Calculated density and Young's modulus of crystals of 5 elements

For 17 crystals of 5 elements, the density and Young's modulus given here were calculated with PET-MAD-S 1.6+D3(BJ), using UPET.

| crystal | density (g/cm³) | Young's modulus (GPa) |
|---|---|---|
| Al2GaIn9Te3Se9 (P31m) | 5.297 | 40.50 |
| HgH4C3NF2 (P-1) | 4.461 | 23.94 |
| MgCd3Te2SeS (Pmm2) | 5.069 | 40.37 |
| SbAsSeSI2 (P2_1) | 5.162 | 23.07 |
| Ga2In2SbAsP2 (Pm) | 5.170 | 84.07 |
| Mg2Cd2Te2SeS (Pmm2) | 4.535 | 41.18 |
| Sb4TeSeS2I4 (Pm) | 5.471 | 25.61 |
| Y3AlGa3InN8 (Pm) | 5.388 | 125.94 |
| AlIn3SbAsP2 (Pmm2) | 4.930 | 76.46 |
| Al2AsPSe4S4 (P-4) | 3.179 | 22.87 |
| Zn2Cd2TeSe2S (P3) | 5.431 | 51.37 |
| MgZnSiGeN4 (P1) | 4.706 | 269.21 |
| Mg3ZnSi2Ge2N8 (P1) | 4.280 | 260.50 |
| Ga2In2TeSeS2 (P3) | 4.973 | 33.82 |
| BiSbTeSeS (P2/m) | 6.554 | 46.31 |
| V4AlGaBi2O16 (P1) | 5.966 | 112.54 |
| Bi2Sb2TeSe3S2 (Cm) | 6.444 | 46.62 |

The highest density in the table belongs to BiSbTeSeS (6.554 g/cm³), the lowest to Al2AsPSe4S4 (3.179 g/cm³). Comparing the Young's modulus with the density across the table reveals no evident trend.